This exercise uses calculated data for 6 crystals that contain selenium. The table gives isotopically pure lattice thermal conductivity at 300 K, phonon-limited hole mobility at 300 K and band gap, obtained with r2SCAN in VASP. Mobilities combine HSE06 bands (VASP) with GGA electron–phonon couplings (Quantum ESPRESSO).

| crystal | structure | lattice thermal conductivity at 300 K, single isotopes (W/(m K)) | hole mobility at 300 K (cm²/(V s)) | band gap (eV) |
|---|---|---|---|---|
| Mg2SeS | R-3m | 5.67 | 34 | 2.629 |
| MgSe | rock salt | 12.36 | 23 | 2.449 |
| Mg2TeSe | P3m1 | 13.23 | 34 | 2.402 |
| MgCdSe2 | P-4m2 | 8.40 | 28 | 2.041 |
| ZnSe | zinc blende | 20.99 | 68 | 1.873 |
| Cd2TeSe | P-4m2 | 4.87 | 81 | 0.915 |

The band gap and the phonon-limited hole mobility at 300 K are roughly opposed here. A larger band gap generally comes with a lower phonon-limited hole mobility at 300 K. An example against the trend is Mg2SeS compared with MgCdSe2. With 2.629 eV against 2.041 eV, Mg2SeS has the larger band gap. Its phonon-limited hole mobility at 300 K, however, is higher: 34 cm²/(V s) against 28 cm²/(V s). Of all the crystals, Cd2TeSe has the highest phonon-limited hole mobility at 300 K, with 81 cm²/(V s). At the other end stands MgSe, with 23 cm²/(V s).